Calculated volume per atom, density and formation energy of crystals that contain cobalt

Below are the volume per atom, density and formation energy of 20 crystals that contain cobalt. These were computed, not measured. We used PBEsol as run in the unnamed code.

```json
[
  {"crystal": "TiCo6AgC2 (P4/mmm)", "volume per atom (Å³)": 10.4, "density (g/cm³)": 8.5, "formation energy (eV/atom)": -0.09},
  {"crystal": "FeCo3Si2 (Cm)", "volume per atom (Å³)": 10.5, "density (g/cm³)": 7.6, "formation energy (eV/atom)": -0.45},
  {"crystal": "Co6Cu (R-3m)", "volume per atom (Å³)": 10.5, "density (g/cm³)": 9.4, "formation energy (eV/atom)": 0.05},
  {"crystal": "Fe3Co10Pd (P3m1)", "volume per atom (Å³)": 10.9, "density (g/cm³)": 9.4, "formation energy (eV/atom)": 0.08},
  {"crystal": "Co9Mo (P-6m2)", "volume per atom (Å³)": 10.9, "density (g/cm³)": 9.5, "formation energy (eV/atom)": 0.09},
  {"crystal": "Co2Ni2Ru (R-3m)", "volume per atom (Å³)": 11.1, "density (g/cm³)": 10.0, "formation energy (eV/atom)": 0.13},
  {"crystal": "Fe4CoNi2Pt (P4/mmm)", "volume per atom (Å³)": 11.5, "density (g/cm³)": 10.8, "formation energy (eV/atom)": -0.07},
  {"crystal": "Co3RuSi3Ge (R3)", "volume per atom (Å³)": 11.5, "density (g/cm³)": 7.8, "formation energy (eV/atom)": -0.57},
  {"crystal": "Al3Co3Ni2 (P4mm)", "volume per atom (Å³)": 11.6, "density (g/cm³)": 6.7, "formation energy (eV/atom)": -0.22},
  {"crystal": "NbCo2Ru (P4/mmm)", "volume per atom (Å³)": 12.5, "density (g/cm³)": 10.4, "formation energy (eV/atom)": -0.17},
  {"crystal": "Co2Ni3Si10 (I4/mmm)", "volume per atom (Å³)": 12.7, "density (g/cm³)": 5.0, "formation energy (eV/atom)": -0.53},
  {"crystal": "CoRu7 (P4/mmm)", "volume per atom (Å³)": 13.0, "density (g/cm³)": 12.2, "formation energy (eV/atom)": 0.13},
  {"crystal": "Nb3Co6AgW3 (Cm)", "volume per atom (Å³)": 13.3, "density (g/cm³)": 12.4, "formation energy (eV/atom)": 0.01},
  {"crystal": "Al5CoPd3 (Imm2)", "volume per atom (Å³)": 13.9, "density (g/cm³)": 6.8, "formation energy (eV/atom)": -0.62},
  {"crystal": "Co2Pt3Si10 (I4/mmm)", "volume per atom (Å³)": 14.5, "density (g/cm³)": 7.5, "formation energy (eV/atom)": -0.54},
  {"crystal": "Zr2TaCo3 (Cm)", "volume per atom (Å³)": 15.3, "density (g/cm³)": 9.8, "formation energy (eV/atom)": -0.16},
  {"crystal": "Nb3Co (Pm-3n)", "volume per atom (Å³)": 15.8, "density (g/cm³)": 8.9, "formation energy (eV/atom)": -0.07},
  {"crystal": "CoAgSn (I4/mmm)", "volume per atom (Å³)": 16.3, "density (g/cm³)": 9.7, "formation energy (eV/atom)": 0.19},
  {"crystal": "SmCoSbF (P4/nmm)", "volume per atom (Å³)": 17.9, "density (g/cm³)": 8.1, "formation energy (eV/atom)": -1.70},
  {"crystal": "Y2MnCoPb2 (P-4m2)", "volume per atom (Å³)": 22.2, "density (g/cm³)": 8.8, "formation energy (eV/atom)": -0.19}
]
```

Nb3Co6AgW3 had the highest density in the table, 12.4 g/cm³. Co2Ni3Si10 had the lowest, 5.0 g/cm³. A higher formation energy generally went with a higher density. This was a tendency, not a strict rule. The tendency failed for CoAgSn and Nb3Co6AgW3. CoAgSn had a higher formation energy (0.19 eV/atom against 0.01 eV/atom). But its density of 9.7 g/cm³ was lower than the 12.4 g/cm³ of Nb3Co6AgW3. The mean density was 7.0 g/cm³ for the 4 crystals that contain silicon. It was 9.5 g/cm³ for all other crystals.